**Computed work function, density of states near the Fermi level and mean nearest-neighbour distance for films that contain niobium**

Below are the work function, density of states near the Fermi level and mean nearest-neighbour distance of 7 films that contain niobium, obtained from PBEsol calculations in the unnamed plane-wave code.

```
crystal         crystal structure                     film  work function (eV)  DOS within 0.2 eV of the Fermi level (states/eV per atom)  mean nearest-neighbour distance (Å)
NbWO2(110)                      –    8 Å, W at the surface               4.501                                                        0.5                                 2.07
TiNbCN(11-20)                 R3m                    4.6 Å               3.873                                                        0.5                                 2.08
NbMoAs2(10-10)              P-3m1                    8.6 Å               4.581                                                        0.8                                 2.49
NbGe2(11-20)               P6_222                    3.3 Å               4.334                                                        0.6                                 2.49
NbMnIr2(101)                    –   9 Å, Mn at the surface               4.647                                                        0.9                                 2.64
NbW2Mo3(100)                 C2/m                   14.2 Å               4.183                                                        0.7                                 2.67
Zr2Nb3Rh5(101)                  –  11 Å, Zr at the surface               4.091                                                        0.9                                 2.69
```

Ordered by mean nearest-neighbour distance, the crystals fall roughly into the same order of density of states near the Fermi level. The trend does not hold for NbW2Mo3(100) relative to NbMoAs2(10-10). The mean nearest-neighbour distance is larger for NbW2Mo3(100) (2.67 Å) than for NbMoAs2(10-10) (2.49 Å), while the density of states near the Fermi level is lower for NbW2Mo3(100) (0.7 states/eV per atom) than for NbMoAs2(10-10) (0.8 states/eV per atom). The mean nearest-neighbour distance ranges from 2.07 Å for NbWO2(110) to 2.69 Å for Zr2Nb3Rh5(101).